This entry records the volumes per atom of 14 crystals of space group Fm-3m. The values came from PBEsol calculations run in VASP 6.6.1. Mean atomic masses were taken from the formulas, not from the calculations.

\begin{tabular}{lrr}
\hline
crystal & volume per atom (Å³) & mean atomic mass (u) \\
\hline
Sr3Mg & 42.3 & 71.79 \\
PbTeI6 & 54.8 & 137.03 \\
Sr3Ca & 48.3 & 75.73 \\
ScAu3 & 17.6 & 158.97 \\
Cs3GaCl6 & 33.9 & 68.12 \\
Ta3Os & 16.4 & 183.27 \\
MgBe3 & 10.8 & 12.84 \\
CsBa3 & 65.5 & 136.22 \\
Ti3Ta & 16.7 & 81.14 \\
K3Ba & 68.9 & 63.66 \\
Ti3Al & 16.1 & 42.65 \\
Ba3Mg & 46.0 & 109.07 \\
K3Li & 55.8 & 31.06 \\
AlFe3 & 11.3 & 48.63 \\
\hline
\end{tabular}

Across these crystals, the volume per atom showed no clear dependence on the mean atomic mass.